Band gap, ionisation energy, surface energy and electron affinity across films that contain aluminium

Calculated values of the band gap, ionisation energy, surface energy and electron affinity are reported here for 14 films that contain aluminium. All calculations used r2SCAN as implemented in the unnamed code.

\begin{tabular}{lrrrrrr}
\hline
crystal & crystal structure & film & band gap (eV) & ionisation energy (eV) & surface energy (J/m²) & electron affinity (eV) \\
\hline
ScAlMgO4(11-20) & R3m & 4.9 Å & 4.0 & 5.651 & 1.565 & 1.672 \\
YAlO3(11-20) & R-3c & 8.0 Å & 4.6 & 6.708 & 1.515 & 2.068 \\
Sc4AlN5(100) & I4/m & 6.9 Å & 1.4 & 3.739 & 1.700 & 2.299 \\
AlN(10-10) & wurtzite & 8.1 Å & 3.1 & 5.791 & 2.392 & 2.715 \\
Sc2AlInN4(11-20) & R-3m & 7.9 Å & 1.0 & 4.017 & 2.429 & 2.988 \\
Al4C3(11-20) & R-3m & 6.6 Å & 1.7 & 4.874 & 1.982 & 3.136 \\
ZnAlNO(100) & Pca2\_1 & 8.2 Å & 2.2 & 5.697 & 1.710 & 3.461 \\
AlAs(10-10) & wurtzite & 10.4 Å & 1.9 & 5.603 & 0.757 & 3.679 \\
Al3InSb3As(11-20) & R3m & 17.3 Å & 0.7 & 4.811 & 0.956 & 4.140 \\
AlGa2SbAs2(11-20) & P3m1 & 10.3 Å & 0.9 & 5.085 & 0.639 & 4.174 \\
AlBSb2(11-20) & R3m & 8.1 Å & 0.6 & 4.937 & 0.529 & 4.352 \\
AlGa2InSb4(11-20) & R3m & 6.6 Å & 0.3 & 4.905 & 0.550 & 4.597 \\
ScAl2InO6(001) & P2\_1/c & 10.3 Å & 2.4 & 7.011 & 1.248 & 4.606 \\
Al4SbAsP2(11-20) & R3m & 6.1 Å & 0.4 & 5.336 & 0.836 & 4.981 \\
\hline
\end{tabular}

A higher surface energy is, for the most part, accompanied by a smaller electron affinity. Sc2AlInN4(11-20) and ScAlMgO4(11-20) run against this tendency. The surface energy of Sc2AlInN4(11-20) is higher (2.429 J/m² against 1.565 J/m²), yet its electron affinity is larger (2.988 eV against 1.672 eV). A mean surface energy of 2.058 J/m² is found for the 4 entries that contain nitrogen, as against 1.058 J/m² for the others.